Here are 11 single layers with their minimum direct gap, electron affinity and ionisation energy. Every value comes from an HSE06@PBE calculation in GPAW. Before these calculations, the structures had been relaxed with r2SCAN.

```
crystal       minimum direct gap (eV)  electron affinity (eV)  ionisation energy (eV)
TlI                               3.3                     2.3                    5.68
ZnCl2                             6.1                     2.8                    8.86
CdCl2                             5.3                     3.7                    8.95
HfTe2I2                           1.9                     3.8                    5.63
ZrTe2I2                           1.9                     3.8                    5.67
PdS2                              2.6                     4.2                    6.26
YTe2I2                            1.8                     4.3                    5.99
CdF2                              5.9                     4.5                   10.34
HgCl2                             3.8                     4.8                    8.64
ZrMo2O8                           5.2                     4.9                    9.98
Zn3SiPb2Cl18                      2.8                     6.0                    8.75
```

- Crystals with a larger minimum direct gap tend to have a higher ionisation energy as well, though not in every case.
- TlI breaks this: its minimum direct gap is larger than that of PdS2, 3.3 eV against 2.6 eV, yet its ionisation energy is lower, 5.68 eV against 6.26 eV.
- The 3 crystals that contain tellurium have a mean minimum direct gap of 1.9 eV. For the others it is 4.4 eV.
- The largest minimum direct gap belongs to ZnCl2, at 6.1 eV, and the smallest minimum direct gap to YTe2I2, at 1.8 eV.